Below are density and volume per atom of 10 crystals of space group Fd-3m. None of the values is measured. They were computed in tblite with GFN1-xTB. The mean atomic mass is not a calculated result. It follows from the formula.

| crystal | density (g/cm³) | mean atomic mass (u) | volume per atom (Å³) |
|---|---|---|---|
| Si3N4 | 3.691 | 20.04 | 9.016 |
| TiVC2 | 5.613 | 30.71 | 9.085 |
| Ti2C | 4.693 | 35.91 | 12.707 |
| TiS2 | 3.299 | 37.33 | 18.791 |
| V2C | 5.790 | 37.96 | 10.889 |
| Ga3O4 | 5.514 | 39.02 | 11.753 |
| ZrS2 | 3.488 | 51.78 | 24.649 |
| Ge2C | 5.719 | 52.42 | 15.222 |
| Ag2BrCl | 5.875 | 82.77 | 23.395 |
| Ir | 19.535 | 192.22 | 16.339 |

- No crystal here exceeds ZrS2 in volume per atom, at 24.649 Å³. None falls below Si3N4, at 9.016 Å³.
- The mean atomic mass and the volume per atom tend to rise together. Crystals with a higher mean atomic mass mostly have a larger volume per atom.
- Ir goes against this trend. Its mean atomic mass is higher than that of ZrS2, 192.22 u against 51.78 u. Yet its volume per atom is smaller, 16.339 Å³ against 24.649 Å³.